**Degree of spin polarisation near the Fermi level and maximum atomic spin moment of crystals with the rock-salt structure**

We calculate the degree of spin polarisation near the Fermi level and maximum atomic spin moment of 8 crystals with the rock-salt structure with PBE, using FLEUR, and collect the results in the table below. All crystal structures are relaxed beforehand with PBEsol. Unlike the other columns, the mean atomic mass comes directly from the formula rather than from the calculations.

```
crystal	degree of spin polarisation (%)	max. spin moment of an atom (μB)	mean atomic mass (u)
GdP	40.4	6.97	94.11
GdAs	39.0	6.96	116.09
GdN	82.2	6.94	85.63
GdC	23.2	6.92	84.63
TbSe	93.6	5.64	118.95
DyAs	98.0	4.84	118.71
MnS	18.5	3.82	43.50
FeTe	76.1	2.48	91.72
```

- Of all crystals listed, GdP shows the largest maximum atomic spin moment, at 6.97 μB, while FeTe shows the smallest, at 2.48 μB.
- The mean atomic mass and the maximum atomic spin moment show no clear relation in this table.
- The 4 crystals that contain gadolinium have a mean maximum atomic spin moment of 6.95 μB, and the others one of 4.20 μB.
- Along GdN 6.94 μB, GdP 6.97 μB, GdAs 6.96 μB, one element descends its group, while the maximum atomic spin moment follows no consistent direction.